Volume per atom, maximum zone-centre phonon frequency without LO shift, bulk modulus and minimum optical phonon frequency in a set of crystals that contain zirconium

The 6 crystals that contain zirconium in the table below are compared by their volume per atom, maximum zone-centre phonon frequency without LO shift, bulk modulus and minimum optical phonon frequency, which were computed with SevenNet 0.13.0 at the SevenNet-l3i5+D3(BJ) level.

| crystal | structure | volume per atom (Å³) | max. phonon at Γ, no LO shift (cm⁻¹) | bulk modulus (GPa) | min. optical phonon at Γ (cm⁻¹) |
|---|---|---|---|---|---|
| ZrHf3N4Cl4 | Cm | 16.95 | 668.2 | 58.6 | 89.05 |
| Ba2Zr2Ti3O12 | R-3 | 12.84 | 729.0 | 117.8 | 88.07 |
| Ba2ZrSnO6 | P4/mmm | 14.79 | 696.5 | 150.9 | 83.24 |
| CeZrS2O2 | R3m | 19.16 | 509.5 | 46.6 | 79.91 |
| Zr3HfO8 | Immm | 13.00 | 768.8 | 205.7 | 69.71 |
| ZrHfCl4F4 | P2 | 22.33 | 644.0 | 9.6 | 36.02 |

The bulk modulus ranges from 9.6 GPa for ZrHfCl4F4, which has the lowest bulk modulus, up to 205.7 GPa for Zr3HfO8, which has the highest bulk modulus. The maximum zone-centre phonon frequency without LO shift and the bulk modulus appear to be linked, since a higher maximum zone-centre phonon frequency without LO shift generally comes with a higher bulk modulus in this set. Not all crystals fit this pattern, as the case of Ba2Zr2Ti3O12 and Ba2ZrSnO6 shows: the maximum zone-centre phonon frequency without LO shift of Ba2Zr2Ti3O12 is higher (729.0 cm⁻¹ against 696.5 cm⁻¹), while its bulk modulus is lower (117.8 GPa against 150.9 GPa).